**Poisson's ratio, elastic constant C33 and Young's modulus of crystals that contain gallium**

Each of the 7 crystals that contain gallium in the table has its Poisson's ratio, elastic constant C33 and Young's modulus listed, as calculated with MACE-MPA-0 in MACE.

```
crystal,structure,Poisson's ratio,C33 (GPa),Young's modulus (GPa)
ScAlGa2N4,R3m,0.27,449.9,296.8
ScGa2InO6,P-3m1,0.30,239.1,194.4
KGaO2,R-3m,0.27,222.0,140.0
AlGa2P3,I-4m2,0.29,123.7,109.1
Ca6GaN5,P6_3/mcm,0.33,157.1,77.7
AlGa3SbAs3,P3m1,0.29,125.3,71.6
AlGaIn2Sb4,P-4m2,0.30,62.7,53.7
```

The elastic constant C33 and the Young's modulus tend to rise together: a higher elastic constant C33 usually comes with a higher Young's modulus. An exception appears with Ca6GaN5 (elastic constant C33 157.1 GPa, Young's modulus 77.7 GPa) and AlGa2P3 (elastic constant C33 123.7 GPa, Young's modulus 109.1 GPa): the crystal with the higher elastic constant C33, Ca6GaN5, has the lower Young's modulus. For the elastic constant C33, the two ends of the table are AlGaIn2Sb4 at 62.7 GPa and ScAlGa2N4 at 449.9 GPa.